## Calculated distance to the site's neighbours and density of states near the Fermi level for nitrogen-doped crystals

We calculated distance to the site's neighbours and density of states near the Fermi level for 10 nitrogen-doped crystals. The method was r2SCAN+D3(BJ)-ATM, and the program was the unnamed code.

```
crystal   crystal structure                     defect  mean distance to neighbours (Å)  DOS within 0.4 eV of the Fermi level (states/eV per atom)
ScB2                 P6/mmm  N-doped, cell of 24 atoms                            1.824                                                      0.258
Sr2Cu3O5               Cmmm  N-doped, cell of 40 atoms                            1.880                                                      0.298
BaRuO3             P6_3/mmc  N-doped, cell of 30 atoms                            1.887                                                      0.605
ZnCuO2                 P3m1  N-doped, cell of 36 atoms                            1.905                                                      0.723
IrO2               P4_2/mnm  N-doped, cell of 24 atoms                            1.915                                                      0.435
TaSiC2                 P3m1  N-doped, cell of 48 atoms                            1.964                                                      0.144
NbSiC2               P6_3mc  N-doped, cell of 32 atoms                            1.976                                                      0.358
V2AlC              P6_3/mmc  N-doped, cell of 32 atoms                            1.994                                                      0.534
NbWSi2C4               P3m1  N-doped, cell of 32 atoms                            2.050                                                      0.303
AcH2               fluorite  N-doped, cell of 48 atoms                            2.459                                                      0.274
```

Of all entries, N-doped AcH2 has the largest distance to the site's neighbours (2.459 Å). N-doped ScB2 has the smallest (1.824 Å). The density of states near the Fermi level and the distance to the site's neighbours show no clear relation in this table.